## Ionisation energy, electron affinity and band gap of films that contain gallium

Here we have 16 films that contain gallium, and for each of them the ionisation energy, electron affinity and band gap as calculated with PBEsol. The calculations were run in CP2K. The structures used here were not relaxed with the same method. They had been relaxed earlier with r2SCAN.

| crystal | crystal structure | film | ionisation energy (eV) | electron affinity (eV) | band gap (eV) |
|---|---|---|---|---|---|
| Sr2TaGaO6(100) | I4/m | 8.3 Å | 5.8 | 2.80 | 3.0 |
| ScGaN2(11-20) | P3m1 | 5.0 Å | 4.4 | 2.91 | 1.5 |
| Ga2AsN(100) | Pmn2_1 | 3.6 Å | 5.4 | 3.38 | 2.0 |
| AlGaIn3P5(11-20) | R3m | 4.0 Å | 5.7 | 3.73 | 1.9 |
| Ga2SbAs(11-20) | P3m1 | 4.2 Å | 5.3 | 3.83 | 1.5 |
| Ga4CdBi4S(010) | R3m | 8.9 Å | 4.3 | 3.83 | 0.5 |
| GaInAs2(11-20) | P3m1 | 8.3 Å | 5.1 | 3.94 | 1.2 |
| Ga3In2As4P(11-20) | R3m | 8.2 Å | 5.0 | 3.95 | 1.0 |
| Ga3As2P(100) | I-4m2 | 8.0 Å | 5.1 | 4.10 | 1.0 |
| AlGa2In2P5(010) | Cm | 7.9 Å | 5.4 | 4.12 | 1.3 |
| Al2GaAs2P(11-20) | P3m1 | 7.9 Å | 5.2 | 4.13 | 1.1 |
| Ga2BSbAs2(11-20) | P3m1 | 7.8 Å | 4.9 | 4.21 | 0.7 |
| AlGaAsN(11-20) | R3m | 7.1 Å | 5.0 | 4.59 | 0.4 |
| AlGa2InP4(010) | Cm | 5.9 Å | 5.8 | 4.64 | 1.2 |
| InGaZnO4(11-20) | R3m | 8.3 Å | 6.1 | 4.80 | 1.3 |
| Al4GaSb2As3(11-20) | R3m | 6.2 Å | 5.1 | 4.95 | 0.1 |

The largest band gap in the table belongs to Sr2TaGaO6(100), at 3.0 eV, and the smallest to Al4GaSb2As3(11-20), at 0.1 eV. On the whole, crystals with a larger electron affinity have a smaller band gap, though there are exceptions. One exception is InGaZnO4(11-20) compared with Ga4CdBi4S(010). Although the electron affinity of InGaZnO4(11-20) is larger, at 4.80 eV against 3.83 eV, its band gap of 1.3 eV is larger than the 0.5 eV of Ga4CdBi4S(010).